Crystals of space group Cmcm: transverse speed of sound, band gap and Young's modulus

For 12 crystals of space group Cmcm, I computed the transverse speed of sound, band gap and Young's modulus with VASP 6.6.1 at the r2SCAN level, and the results are collected in the following table. The column of mean atomic masses is derived from the formulas alone.

```
crystal	mean atomic mass (u)	transverse speed of sound (km/s)	band gap (eV)	Young's modulus (GPa)
TiAl2O5	23	5.338	3.45	271
VAlO4	24	4.542	3.48	187
ZrSi	60	4.144	0.00	238
NiB	35	4.083	0.00	318
Al2Ru	52	4.032	0.00	257
VGaO4	31	3.772	3.50	159
Zr2HfAlN	80	3.575	0.00	245
MgVO3	25	3.505	1.76	99
VInO4	38	3.129	3.54	117
VSe	65	2.975	1.11	129
LaCN2F	40	2.914	3.13	112
BiCN2F	54	2.443	1.79	105
```

TiAl2O5 has the highest transverse speed of sound in the table, at 5.338 km/s, while BiCN2F has the lowest, at 2.443 km/s. Where one crystal has a higher transverse speed of sound than another, its Young's modulus is in most cases higher too.

VAlO4 does not fit this tendency: its transverse speed of sound is higher than that of Al2Ru (4.542 km/s against 4.032 km/s), yet its Young's modulus is lower (187 GPa against 257 GPa). Zr2HfAlN and MgVO3 have nearly the same transverse speed of sound (3.575 km/s and 3.505 km/s), yet their Young's moduli differ clearly: 245 GPa against 99 GPa.

Whether each of these crystals can actually be made is not shown by such calculations. Some are known only on paper.